The table holds calculated mean nearest-neighbour distances for 10 crystals that contain zirconium. The method was SevenNet-l3i5, and the program was SevenNet. The mean atomic mass does not come from the calculations. It is found from the formula alone.

| crystal | mean nearest-neighbour distance (Å) | mean atomic mass (u) |
|---|---|---|
| Zr6AlSb (C2/m) | 3.0521 | 87.01 |
| Zr5Se4 (I4/m) | 2.7733 | 85.78 |
| ZrPdTe2S2 (P2/m) | 2.6084 | 86.16 |
| ZrHf2C3 (Cmmm) | 2.3325 | 80.71 |
| Ca2ZrPbO6 (P4/mmm) | 2.2615 | 47.46 |
| Zr4Nb2CN5 (Pm) | 2.2532 | 52.73 |
| BaCaZrHfO6 (Pmmm) | 2.2522 | 54.31 |
| LaLuZr2O7 (Imma) | 2.1582 | 55.30 |
| Cs2ZrZn3F12 (R-3m) | 2.1442 | 43.40 |
| Ca2ZrTiO6 (I4/m) | 2.0816 | 31.52 |

Zr6AlSb has the largest mean nearest-neighbour distance in the table, 3.0521 Å. The smallest mean nearest-neighbour distance belongs to Ca2ZrTiO6, with 2.0816 Å. As a rule, the mean atomic mass is higher in the crystals whose mean nearest-neighbour distance is larger. The rule is not strict. The trend has exceptions. One is Ca2ZrPbO6. Its mean nearest-neighbour distance is 2.2615 Å, above the 2.1582 Å of LaLuZr2O7. But its mean atomic mass, 47.46 u, is lower than the 55.30 u of LaLuZr2O7.